### Table of densities for crystals that contain yttrium

The table below lists the densities of 12 crystals that contain yttrium, which we calculate with PET-MAD-S 1.6+D3(BJ) in UPET. The mean atomic mass is not a calculated result. It follows from the formula.

| crystal | mean atomic mass (u) | density (g/cm³) |
|---|---|---|
| Y2AlGa2InN6 (P1) | 45 | 5.5 |
| YSc2InN4 (I4/mmm) | 44 | 5.8 |
| YGa2N3 (P3m1) | 45 | 5.6 |
| Ba3Y2S6 (I4/mmm) | 71 | 3.9 |
| Y4AlGa3N8 (Pm) | 44 | 5.0 |
| YSc4AlN6 (Pm) | 32 | 4.6 |
| YScN2 (P4/mmm) | 40 | 5.2 |
| CsYF4 (R-3m) | 50 | 4.5 |
| YSc2In2N5 (Imm2) | 48 | 6.4 |
| YSbI6 (R3) | 122 | 4.8 |
| LaYN2 (C2/m) | 64 | 6.5 |
| YTaO4 (P2_1) | 56 | 7.8 |

Of all crystals in the table, YTaO4 has the highest density (7.8 g/cm³) and Ba3Y2S6 the lowest (3.9 g/cm³). In this table, mean atomic mass and density show no clear relation.